The table below gives the minimum direct gaps of 10 crystals of three elements, calculated with GLLB-SC in GPAW. The structures used had previously been relaxed with PBE. Mean atomic masses are taken from the formulae and do not come from the calculations.

```
crystal,minimum direct gap (eV),mean atomic mass (u)
K4ZnP2 (R-3m),3.2,40.5
Ga3InN4 (Pm),1.7,47.5
SrTiO3 (R3m),4.6,36.7
Ti3Si3N8 (P-6),3.7,24.3
HfSi2O6 (C2),9.3,36.7
Cd3Br4F2 (I4/mmm),3.3,77.2
CdHg5Te6 (C2),1.1,156.7
Si3SnO8 (Cmmm),5.7,27.6
ZnGeP2 (I-42d),2.0,50.0
Zn2SiO4 (I-42d),5.1,31.8
```

On the whole, a larger minimum direct gap goes with a lower mean atomic mass. HfSi2O6 is an exception: its minimum direct gap is larger than that of Ti3Si3N8 (9.3 eV against 3.7 eV), yet its mean atomic mass is higher (36.7 u against 24.3 u). Taking the 4 crystals that contain oxygen separately gives a mean minimum direct gap of 6.2 eV, while the remaining crystals average 2.5 eV.